## Calculated band gap and effective electron mass of crystals that contain carbon

For 10 crystals that contain carbon, we calculated the band gap and effective electron mass with PBE as implemented in CP2K 2026.2. Before these calculations, the structures were relaxed with r2SCAN, which is a different method. The mean atomic mass follows from the formula alone and does not come from the calculations.

```
crystal     structure  band gap (eV)  mean atomic mass (u)  electron mass (mₑ)
SiCO4            P2_1          6.596                  17.3                0.58
CaCO3            Pnma          4.785                  20.0                1.38
CaCO3            R-3c          5.122                  20.0                1.97
CaAl2C2         P-3m1          0.808                  23.6                0.39
Ca3CdC4O12        P-1          4.175                  23.6                1.12
ZrSi5C6          P3m1          0.984                  25.3                0.76
Si5SnC6            Pm          0.921                  27.6                0.28
Si22SnC            P1          0.524                  31.2                0.28
HfSi5C6          P3m1          1.127                  32.6                1.23
CdCO3            Pnma          2.806                  34.5                0.62
```

A larger effective electron mass generally goes with a larger band gap, although not in every case. The tendency does not hold for HfSi5C6 and SiCO4. Although HfSi5C6 has a larger effective electron mass, 1.23 mₑ compared with 0.58 mₑ, its band gap of 1.127 eV is smaller than the 6.596 eV of SiCO4. A mean effective electron mass of 1.22 mₑ is found for the 4 crystals that contain calcium, while the other crystals average 0.62 mₑ.